## Crystals that contain tungsten: density and Drude plasma energy

Calculated with PBEsol in VASP: density and Drude plasma energy for 12 crystals that contain tungsten.

<table>
<tr><th>crystal</th><th>structure</th><th>density (g/cm³)</th><th>Drude plasma energy (eV)</th></tr>
<tr><td>IrW</td><td>P4/mmm</td><td>21.165</td><td>7.3</td></tr>
<tr><td>TiW2N3</td><td>P-6m2</td><td>12.814</td><td>4.2</td></tr>
<tr><td>TaWMoAs3</td><td>R3</td><td>11.646</td><td>4.5</td></tr>
<tr><td>PtW3</td><td>Cu3Au type</td><td>20.115</td><td>7.4</td></tr>
<tr><td>WSiC2</td><td>P-4m2</td><td>8.364</td><td>5.7</td></tr>
<tr><td>NbW2CN2</td><td>P-6m2</td><td>13.423</td><td>4.6</td></tr>
<tr><td>TiWSi</td><td>P3m1</td><td>9.205</td><td>2.1</td></tr>
<tr><td>AgW3</td><td>Cu3Au type</td><td>17.486</td><td>6.5</td></tr>
<tr><td>Nb2WCN2</td><td>P-6m2</td><td>10.672</td><td>2.6</td></tr>
<tr><td>CoW</td><td>P4/mmm</td><td>15.829</td><td>6.4</td></tr>
<tr><td>CoW2</td><td>fluorite</td><td>15.285</td><td>6.8</td></tr>
<tr><td>TaW4</td><td>C2/m</td><td>18.993</td><td>7.0</td></tr>
</table>

Drude plasma energy is highest for PtW3 (7.4 eV) and lowest for TiWSi (2.1 eV). A higher Drude plasma energy generally goes with a higher density here, though not in every case. Compare WSiC2 and TiW2N3. WSiC2 has a higher Drude plasma energy (5.7 eV vs 4.2 eV), but its density is lower: 8.364 g/cm³ vs 12.814 g/cm³. Drude plasma energy averages 3.8 eV over the 3 crystals that contain nitrogen and 6.0 eV over the remaining ones.